Poisson's ratio and Debye temperature across crystals that contain indium

We run GFN1-xTB calculations in tblite on 10 crystals that contain indium and collect their Poisson's ratio and Debye temperature in the table below.

```
crystal      structure  Poisson's ratio  elastic Debye temperature (K)
InP          rock salt           0.2842                         353.46
Al3GaIn2P6          Cm           0.2966                         362.85
GaInP2              Cm           0.2987                         323.44
AlGa2In2P5          C2           0.3029                         336.34
AlGa3In6P10         C2           0.3130                         309.37
Ga2InAs3          Imm2           0.3209                         244.54
In6AsP5             Cm           0.3382                         249.21
In3AsP2             Cm           0.3445                         234.01
In5As2P3           R3m           0.3567                         219.62
Ga3InO6             R3           0.4173                         279.52
```

If we scan the Poisson's ratio column, Ga3InO6 comes out on top and InP ends up at the bottom. Debye temperature and Poisson's ratio tend to pull in opposite directions here: a higher Debye temperature usually comes with a lower Poisson's ratio. Not every pair follows it. Ga3InO6 has a Debye temperature of 279.52 K and Ga2InAs3 one of 244.54 K, but the Poisson's ratio of Ga3InO6 is 0.4173, which is higher than the 0.3209 of Ga2InAs3.

These results leave open whether every crystal in the list can be made, and some of them exist only on paper.